Listed below are 11 crystals that contain gallium together with their Young's modulus and elastic constant C11. All values were calculated with PBEsol using CP2K.

```
crystal       structure  Young's modulus (GPa)  C11 (GPa)
LiGaF4            P-43m                   32.7         47
Ba3GaO            Pm-3m                   50.6         64
Ga2Au      antifluorite                   65.3        106
GaIn2AsP2          P3m1                   83.7        111
Al2GaInS6         P-3m1                   82.7        121
GaAs           wurtzite                  100.1        124
GaP                Pa-3                  142.5        155
YAlGa2N4          P-42m                  147.3        210
YGaN2             P-4m2                   90.1        221
Al2GaInO6         P-3m1                  239.9        310
GaN            wurtzite                  265.0        337
```

Of all crystals in the table, LiGaF4 has the lowest elastic constant C11 (47 GPa) and GaN the highest (337 GPa). In general, the Young's modulus is higher where the elastic constant C11 is higher. YGaN2 and GaP go against this. Although the elastic constant C11 of YGaN2 (221 GPa) is higher than that of GaP (155 GPa), a lower Young's modulus is obtained for YGaN2: 90.1 GPa against 142.5 GPa. The 3 crystals that contain nitrogen have a mean elastic constant C11 of 256 GPa, the others one of 130 GPa.